# Calculated net spin moment per atom, degree of spin polarisation near the Fermi level and density of states near the Fermi level for crystals that contain manganese

Calculations with PBEsol in Quantum ESPRESSO 7.5 gave the net spin moment per atom, degree of spin polarisation near the Fermi level and density of states near the Fermi level of 10 crystals that contain manganese, which are collected in the table. Structural relaxation had been carried out earlier with PBE, not with the method of these calculations.

```
crystal	structure	net moment per atom (μB)	degree of spin polarisation (%)	DOS within 0.2 eV of the Fermi level (states/eV per atom)
MnCoNi3Pd3	Pmm2	1.103	70.33	1.13
Mn2Co3Ni3	P4mm	1.409	2.26	1.39
MnMoN	I-4m2	0.682	28.90	0.59
MnFeBi2O6	R3	0.100	100.00	0.39
MnCoSb2As2	Pm	0.335	33.86	0.46
Mn3Zn2Al	P4/mmm	1.401	49.88	0.73
MnFe2Co	C2/m	2.083	41.09	1.05
YMn2Ge2C	P4/mmm	0.199	24.86	0.68
MnCu5	P2/m	0.610	34.88	0.47
MnFeCoNi	Pmmm	2.170	61.35	0.89
```

The data show that a larger net spin moment per atom is usually found alongside a higher density of states near the Fermi level. An exception is found in MnCoNi3Pd3 and MnFeCoNi: the density of states near the Fermi level of MnCoNi3Pd3 is higher (1.13 states/eV per atom against 0.89 states/eV per atom), but its net spin moment per atom of 1.103 μB is smaller than the 2.170 μB of MnFeCoNi.

A mean net spin moment per atom of 1.420 μB is found for the 5 crystals that contain cobalt, and one of 0.598 μB for the others. Of all entries, MnFeCoNi has the largest net spin moment per atom (2.170 μB) and MnFeBi2O6 the smallest (0.100 μB).